This table gathers calculated values of density of states near the Fermi level and work function for 6 films that contain carbon. The calculations used rSCAN and were run in GPAW. All structures had been relaxed with PBEsol before these calculations.

```
crystal        crystal structure    film  DOS within 0.2 eV of the Fermi level (states/eV per atom)  work function (eV)
CsC8(10-10)               P6/mmm  12.9 Å                                                      0.378                 2.9
TiC(110)               rock salt   9.1 Å                                                      0.334                 3.9
ZrC(001)               rock salt  14.0 Å                                                      0.151                 4.1
Si3Sn2C(010)                Imm2  17.7 Å                                                      0.191                 4.5
Si2GeC(110)               Pmn2_1   9.2 Å                                                      0.179                 4.4
TiNbC2(11-20)               R-3m   9.3 Å                                                      0.340                 3.9
```

Among these crystals, CsC8(10-10) has the highest density of states near the Fermi level (0.378 states/eV per atom) and ZrC(001) the lowest (0.151 states/eV per atom). As a general tendency, the work function is smaller in crystals whose density of states near the Fermi level is higher. Si3Sn2C(010) and ZrC(001) go against this trend: Si3Sn2C(010) has the higher density of states near the Fermi level of the two (0.191 states/eV per atom against 0.151 states/eV per atom), yet its work function is larger (4.5 eV against 4.1 eV).